For each of 7 crystals of space group Pm that contain phosphorus, the table shows the band gap and effective electron mass. These are calculated values (PBE, the unnamed code).

```
crystal,band gap (eV),electron mass (mₑ)
CsRbP2H4O8,5.012,0.5
Zr2AsP3S12,1.276,0.8
Al12Sb2As9P,1.213,0.2
Al2GaIn2P5,1.202,0.1
AlGa4In3P8,1.008,0.1
AlGa2As2P,0.992,0.1
Ga4In4AsP7,0.664,0.1
```

Crystals with a larger effective electron mass tend to have a larger band gap as well. The tendency does not hold for Zr2AsP3S12 and CsRbP2H4O8. With 0.8 mₑ, Zr2AsP3S12 has a larger effective electron mass than CsRbP2H4O8 (0.5 mₑ), while its band gap, 1.276 eV, is smaller than that of CsRbP2H4O8 (5.012 eV).

Averaged over the 4 crystals that contain gallium, the band gap is 0.967 eV. For the others it is 2.500 eV. By band gap, CsRbP2H4O8 comes out on top with 5.012 eV and Ga4In4AsP7 at the bottom with 0.664 eV.

Measured band gaps are usually larger than those calculated with PBE.